Screening of crystals that contain scandium by mean nearest-neighbour distance, effective electron mass, band gap and density

The table below lists the mean nearest-neighbour distance, effective electron mass, band gap and density of 6 crystals that contain scandium, all calculated with r2SCAN in VASP 6.6.1.

<table>
<tr><th>crystal</th><th>structure</th><th>mean nearest-neighbour distance (Å)</th><th>electron mass (mₑ)</th><th>band gap (eV)</th><th>density (g/cm³)</th></tr>
<tr><td>Sc3Ga2InN6</td><td>C2</td><td>2.1820</td><td>0.56</td><td>2.04</td><td>5.938</td></tr>
<tr><td>La2ScAl3O9</td><td>Cmmm</td><td>2.0008</td><td>0.95</td><td>2.62</td><td>5.848</td></tr>
<tr><td>ScAl2BiO6</td><td>P4/mmm</td><td>1.9911</td><td>1.30</td><td>2.68</td><td>6.697</td></tr>
<tr><td>Sc2GeSnO7</td><td>Cm</td><td>1.8768</td><td>0.52</td><td>4.21</td><td>4.420</td></tr>
<tr><td>Sc3InN4</td><td>C2/c</td><td>2.2321</td><td>0.43</td><td>1.44</td><td>5.388</td></tr>
<tr><td>ScTaO4</td><td>Pc</td><td>1.9960</td><td>1.31</td><td>3.46</td><td>7.351</td></tr>
</table>

There is a general tendency for a larger effective electron mass to come with a higher density, with some exceptions. An exception to this trend shows up with Sc3Ga2InN6 and La2ScAl3O9. Although Sc3Ga2InN6 has the higher density of the two (5.938 g/cm³ against 5.848 g/cm³), its effective electron mass is smaller, at 0.56 mₑ against 0.95 mₑ. At the top of the range, the effective electron mass of ScTaO4 is largest, at 1.31 mₑ. At the bottom sits Sc3InN4, with 0.43 mₑ.